Listed here are 10 crystals that contain hydrogen with their volume per atom and density. The values come from calculations with PBE, run in VASP 6.6.1. Unlike the other columns, the mean atomic mass requires no calculation beyond the formula.

```
crystal	volume per atom (Å³)	mean atomic mass (u)	density (g/cm³)
HfBiH2 (P6/mmm)	18.9	97	8.6
RuH2Cl (P1)	10.4	35	5.5
TlH4 (P1)	12.6	42	5.5
SnH2 (CdI2 type)	13.3	40	5.0
In2SiH2 (P6/mmm)	17.4	52	5.0
ZrH5 (R-3m)	7.8	16	3.4
SrScH6 (Pm-3)	9.0	17	3.2
Be2H3Br (R-3m)	12.1	17	2.3
RbH3 (Amm2)	16.8	22	2.2
AlH (Fmmm)	13.9	14	1.7
```

Crystals with a higher density tend to have a higher mean atomic mass as well. Against the trend, ZrH5 combines a higher density than RbH3 (3.4 g/cm³ versus 2.2 g/cm³) with a lower mean atomic mass (16 u versus 22 u). With more room per atom (16.8 Å³ compared with 7.8 Å³ for ZrH5), RbH3 is less dense even though its atoms are heavier. Density is the mean atomic mass divided by the volume per atom, and here the volume wins.

Slightly too large volumes, and hence slightly too low densities, are usual for PBE.